**Crystals that contain zirconium: effective electron mass and band gap**

The table below lists the effective electron mass and band gap of 9 crystals that contain zirconium, calculated with LDA (VWN) in FLEUR. The calculations were performed on crystal structures that had first been relaxed with PBEsol. The mean atomic mass listed in the table is not a result of the calculations but follows directly from the chemical formula.

| crystal | structure | mean atomic mass (u) | electron mass (mₑ) | band gap (eV) |
|---|---|---|---|---|
| SrZrTeO2 | P4/mmm | 67.69 | 0.28 | 1.53 |
| Ba2ZrPbO6 | I4/m | 66.91 | 0.37 | 2.15 |
| ZrHf3O8 | Amm2 | 62.89 | 0.81 | 4.22 |
| ZrHf2SnO8 | C2/m | 57.91 | 1.25 | 2.32 |
| Zr3Sn3N8 | R-3m | 52.99 | 0.52 | 1.70 |
| SrZrO3 | R3m | 45.37 | 0.66 | 3.43 |
| Zr3Ge3N8 | R-3m | 43.12 | 0.54 | 1.08 |
| ZrSiC2 | R3m | 35.83 | 0.49 | 0.93 |
| Mg2ZrTiO6 | P4/mmm | 28.37 | 0.27 | 1.04 |

As a general tendency, rather than a rule, the crystals with a larger band gap are also those with a larger effective electron mass. Compared with Zr3Ge3N8, Ba2ZrPbO6 has the larger band gap (2.15 eV against 1.08 eV) and nevertheless the smaller effective electron mass (0.37 mₑ against 0.54 mₑ), contrary to the tendency.

Another case of this kind concerns SrZrTeO2 and ZrSiC2. Of the two, SrZrTeO2 has the larger band gap, 1.53 eV as opposed to 0.93 eV, whereas its effective electron mass is smaller: 0.28 mₑ against 0.49 mₑ for ZrSiC2. The largest effective electron mass in the table belongs to ZrHf2SnO8, at 1.25 mₑ, while the smallest is that of Mg2ZrTiO6, at 0.27 mₑ. Measured band gaps are usually larger than those calculated with LDA (VWN).